# Calculated work function and density of states near the Fermi level of films that contain tantalum

This table covers 13 films that contain tantalum. The columns give work function and density of states near the Fermi level, calculated with PBEsol in VASP 6.6.1.

| crystal | crystal structure | film | work function (eV) | DOS within 0.2 eV of the Fermi level (states/eV per atom) |
|---|---|---|---|---|
| Ta2N(110) | I4_1/amd | 7.7 Å | 3.73 | 0.7 |
| Ta6Mo(001) | C2/m | 7.2 Å | 3.83 | 1.1 |
| TiTa2W2C5(110) | I4/mmm | 8.8 Å | 3.91 | 0.4 |
| TaMoCN(11-20) | P-6m2 | 7.3 Å | 3.99 | 0.5 |
| TaMo2(100) | Fmmm | 6.3 Å | 4.00 | 1.3 |
| TaVC2(10-10) | R-3m | 3.5 Å | 4.03 | 0.6 |
| Ta2Mo2CN(100) | I-4m2 | 4.3 Å | 4.14 | 0.7 |
| TaSi2(0001) | P6_222 | 10.9 Å | 4.25 | 0.7 |
| Ta3Fe(001) | – | 13 Å, Fe at the surface | 4.32 | 1.3 |
| Ta2AlGa4In(100) | – | 8 Å, In at the surface | 4.46 | 0.5 |
| TaAlCo2(110) | P4/mmm | 9.8 Å | 4.64 | 0.9 |
| TaIrSi(010) | Pnma | 7.6 Å | 4.95 | 0.7 |
| TaB2(11-20) | P6/mmm | 4.6 Å | 5.21 | 0.3 |

The work function is largest for TaB2(11-20) (5.21 eV) and smallest for Ta2N(110) (3.73 eV). The work function and the density of states near the Fermi level show no clear relation in this table. TaMoCN(11-20) and TaMo2(100) almost match in work function (3.99 eV, 4.00 eV). In density of states near the Fermi level they differ clearly (0.5 states/eV per atom, 1.3 states/eV per atom).